The calculations used r2SCAN in GPAW 26.7.0 and cover 6 point defects in crystals that contain rhodium. For each, the table gives the density of states near the Fermi level, change in volume per atom and distance to the site's neighbours.

| crystal | crystal structure | defect | DOS within 0.4 eV of the Fermi level (states/eV per atom) | change in volume (%) | mean distance to neighbours (Å) |
|---|---|---|---|---|---|
| Rh | fcc | 12.5% Fe | 1.104 | -0.656 | 2.70 |
| TiRh2W | P4/mmm | 25% Mo | 0.825 | -0.198 | 2.76 |
| NbRh3 | Cu3Au type | 16.7% Pd | 0.625 | 0.813 | 2.75 |
| RhTe2 | Pa-3 | I-doped, cell of 24 atoms | 0.597 | 1.017 | 2.90 |
| Al2CoRh | P4/mmm | 25% Pd | 0.283 | 0.991 | 2.75 |
| Al2RhRu | P4/mmm | 25% Au | 0.200 | 1.799 | 2.67 |

Of all crystals listed, Rh with 12.5% Fe has the highest density of states near the Fermi level (1.104 states/eV per atom), while Al2RhRu with 25% Au has the lowest density of states near the Fermi level (0.200 states/eV per atom). The density of states near the Fermi level mostly decreases as the change in volume per atom increases, so a larger change in volume per atom usually means a lower density of states near the Fermi level. A departure from this pattern appears for I-doped RhTe2 and Al2CoRh with 25% Pd. The change in volume per atom is larger for I-doped RhTe2 (1.017 %) than for Al2CoRh with 25% Pd (0.991 %), yet the density of states near the Fermi level is higher for I-doped RhTe2 (0.597 states/eV per atom) than for Al2CoRh with 25% Pd (0.283 states/eV per atom).